Mean nearest-neighbour distance and formation energy of crystals of space group Pnma

Below are the mean nearest-neighbour distance and formation energy for 16 crystals of space group Pnma, calculated with PET-MAD-S 1.6 as implemented in UPET 0.3.1.

| crystal | mean nearest-neighbour distance (Å) | formation energy (eV/atom) |
|---|---|---|
| YPt | 2.893 | -1.36 |
| TiSe | 2.538 | -1.27 |
| Ca3PN | 2.504 | -1.25 |
| ZrRuP | 2.521 | -1.24 |
| ZrVP | 2.516 | -1.23 |
| TiIrSi | 2.481 | -1.10 |
| ZrP2 | 2.595 | -1.09 |
| ZrTe | 2.892 | -1.05 |
| LaSi | 2.818 | -0.82 |
| ZrGa | 2.680 | -0.74 |
| BaSi2 | 2.732 | -0.47 |
| PdGe | 2.496 | -0.42 |
| AlAu | 2.602 | -0.40 |
| WP | 2.452 | -0.39 |
| PbAs2S4 | 2.389 | -0.30 |
| ZrPb | 2.953 | -0.17 |

In this table the mean nearest-neighbour distance and the formation energy show no clear relation to each other. Looking at the mean nearest-neighbour distance, the extremes are ZrPb at 2.953 Å and PbAs2S4 at 2.389 Å.